## Crystals of space group P-6m2 that contain nitrogen: density and lattice parameter a

The table below lists the density and lattice parameter a of 9 crystals of space group P-6m2 that contain nitrogen, as calculated with revTPSS in VASP. It should be kept in mind that the mean atomic mass follows from the formula alone and is not a computed result. Whether each of these crystals can be made is not settled by calculations of this kind. Some of them exist only on paper.

| crystal | density (g/cm³) | a (Å) | mean atomic mass (u) |
|---|---|---|---|
| TaMoN2 | 12.09 | 2.90 | 76.23 |
| ZrWN2 | 11.52 | 2.96 | 75.77 |
| TaNbN2 | 11.59 | 2.94 | 75.47 |
| TaNb2N3 | 10.32 | 2.96 | 68.13 |
| TaVN2 | 11.07 | 2.85 | 64.98 |
| TiTaNbN3 | 9.72 | 2.96 | 60.62 |
| AlGaSbN | 4.78 | 4.09 | 58.12 |
| AlGaAsN | 4.64 | 3.82 | 46.41 |
| AlGaPN | 3.84 | 3.70 | 35.42 |

The lattice parameter a ranges from 2.85 Å for TaVN2 to 4.09 Å for AlGaSbN. The lattice parameter a and the density tend to move in opposite directions: where the lattice parameter a is larger, the density is mostly lower. One exception is TaNbN2. Its lattice parameter a of 2.94 Å exceeds the 2.85 Å of TaVN2, while its density, at 11.59 g/cm³, is higher than that of TaVN2, at 11.07 g/cm³. A second exception is found in AlGaSbN and AlGaPN: AlGaSbN has the larger lattice parameter a (4.09 Å against 3.70 Å), yet its density of 4.78 g/cm³ is higher than that of AlGaPN, which is 3.84 g/cm³. The lattice parameter a increases steadily along AlGaPN 3.70 Å, AlGaAsN 3.82 Å, AlGaSbN 4.09 Å, where one element is replaced by the next one down its group. Averaged over the 3 crystals that contain gallium, the lattice parameter a is 3.87 Å. For the remaining crystals the mean is 2.93 Å.